**Calculated maximum atomic spin moment and defect formation energy for point defects in crystals that contain silicon**

This brief covers 7 point defects in crystals that contain silicon. For each, it gives maximum atomic spin moment and defect formation energy. The values come from PBEsol calculations run in VASP.

```
crystal,crystal structure,defect,max. spin moment of an atom (μB),defect formation energy (eV)
Si2GeO6,C2,"Ge vacancy, cell of 35 atoms",0.74,12.96
Ge2SiN4,Pm,"Ge vacancy (site 4 of 4), cell of 27 atoms",0.68,9.30
La2Ti2SiO9,C2/m,"La vacancy (7-fold site), cell of 27 atoms",0.62,14.12
SiGe2SnO8,P2,"Ge vacancy (site 2 of 2), cell of 23 atoms",0.46,11.09
Si5GeN8,Pm,"N vacancy (site 2 of 8), cell of 27 atoms",0.20,5.38
Si4GeSnN8,Pm,"N vacancy (site 1 of 8), cell of 27 atoms",0.13,2.42
Cr3Si,Pm-3n,"Cr vacancy, cell of 31 atoms",0.03,2.08
```

Sorting by maximum atomic spin moment roughly sorts by defect formation energy too. The crystals with a larger maximum atomic spin moment mostly show a higher defect formation energy. The trend fails for the Ge vacancy in Si2GeO6 and the La vacancy in La2Ti2SiO9. By maximum atomic spin moment, the Ge vacancy in Si2GeO6 is ahead: 0.74 μB against 0.62 μB. By defect formation energy, the result is lower for the Ge vacancy in Si2GeO6: 12.96 eV against 14.12 eV. Split the table by whether the crystals contain oxygen. The 3 that do average 12.72 eV in defect formation energy. The rest average 4.79 eV. For defect formation energy, the La vacancy in La2Ti2SiO9 leads with 14.12 eV. The Cr vacancy in Cr3Si comes last with 2.08 eV.

Each defect is neutral. Its energy counts atoms as exchanged with the pure elements.